**Calculated elastic constant C11 and volume per atom of crystals of space group P-3m1**

Listed in this table are 19 crystals of space group P-3m1, together with their elastic constant C11 and volume per atom. All values were calculated with PET-OMAD-S using UPET.

```
crystal	C11 (GPa)	volume per atom (Å³)
TiTa5C6	495.8	10.775
ZrV2N3	407.7	9.537
YIn2N3	303.7	13.122
Zr4Al2CN	230.3	16.478
ZrCu2Sb2	161.6	20.194
CaZn2P2	150.5	18.501
AlAg	133.5	16.265
CaCd2P2	123.1	21.647
CaMg2As2	102.5	22.895
Y3Si2Cl	95.7	23.656
In2PdSi2	88.6	20.088
ZnSn2S3	87.1	20.706
MgPb2SeS2	86.2	23.657
GePb2Se3	83.9	25.979
Ba2ZrTiSe6	76.0	26.089
Ge2Pb	74.6	28.571
Ba2ZrTiTe6	57.2	31.417
BaPb2As2	54.6	31.645
Na2InCl3	35.4	24.736
```

The elastic constant C11 generally decreases as the volume per atom increases. Where the volume per atom is larger, the elastic constant C11 is for the most part lower. An exception is found in CaCd2P2 and In2PdSi2. The volume per atom of CaCd2P2 is larger (21.647 Å³ against 20.088 Å³), but its elastic constant C11, at 123.1 GPa, is higher than that of In2PdSi2, at 88.6 GPa. Ge2Pb and Na2InCl3 also run counter to the general trend: with 28.571 Å³ against 24.736 Å³, Ge2Pb has the larger volume per atom, while its elastic constant C11 (74.6 GPa) is higher than that of Na2InCl3 (35.4 GPa). Whether each of these crystals can actually be prepared is not established by such calculations. Some are known only as theoretical structures.